This entry collects density of states near the Fermi level, maximum atomic spin moment and work function of 7 films that contain cobalt, each obtained with AM05 in SIESTA. All crystal structures are those relaxed with PBE before the present runs.

```
crystal            crystal structure                     film  DOS within 0.2 eV of the Fermi level (states/eV per atom)  max. spin moment of an atom (μB)  work function (eV)
CoPd3(111)                Cu3Au type                    4.5 Å                                                      1.619                               2.2                5.13
CoRh(11-20)                     R-3m                    7.9 Å                                                      1.566                               2.0                4.05
Co3W(0001)                  P6_3/mmc                    6.1 Å                                                      1.100                               0.7                4.80
Fe3Co2Sb10(001)                    –   8 Å, Co at the surface                                                      1.026                               1.5                4.22
Fe4Co(001)                    I4/mmm                   14.3 Å                                                      1.009                               3.1                3.46
FeCoPd(100)                     I4mm                    5.6 Å                                                      0.856                               3.1                4.29
Al6Co2Cu4Pt3(001)                  –  13 Å, Co at the surface                                                      0.662                               0.8                3.93
```

The maximum atomic spin moment and the work function show no clear relation in this table. Averaged over the 3 crystals that contain iron, the maximum atomic spin moment is 2.6 μB, compared with 1.4 μB for the rest.